For 9 crystals of space group P2/m that contain sulfur we calculated the density, lattice parameter a and lattice parameter b with optB88-vdW in CP2K, and the table collects those values. Whether all of these crystals can be made is a separate question that calculations of this kind do not answer, since some exist only on paper.

| crystal | density (g/cm³) | a (Å) | b (Å) |
|---|---|---|---|
| GeSeS | 4.592 | 6.01 | 3.5721 |
| SnSeS | 4.987 | 6.00 | 3.8405 |
| Ge4Te2SeS | 5.431 | 7.16 | 4.1437 |
| TaV2ReS8 | 5.439 | 5.64 | 3.2580 |
| ZrNbTe2S2 | 5.485 | 6.35 | 3.6397 |
| ZrWS4 | 5.539 | 5.88 | 3.4372 |
| Sn4Te2SeS | 5.688 | 7.67 | 4.4270 |
| TaNb2ReS8 | 5.731 | 5.77 | 3.3342 |
| Pb4Te2SeS | 7.565 | 7.84 | 4.5246 |

If you try to match lattice parameter a against density, nothing systematic comes out here. Among these crystals, Pb4Te2SeS has the highest density, 7.565 g/cm³, while GeSeS has the lowest, 4.592 g/cm³.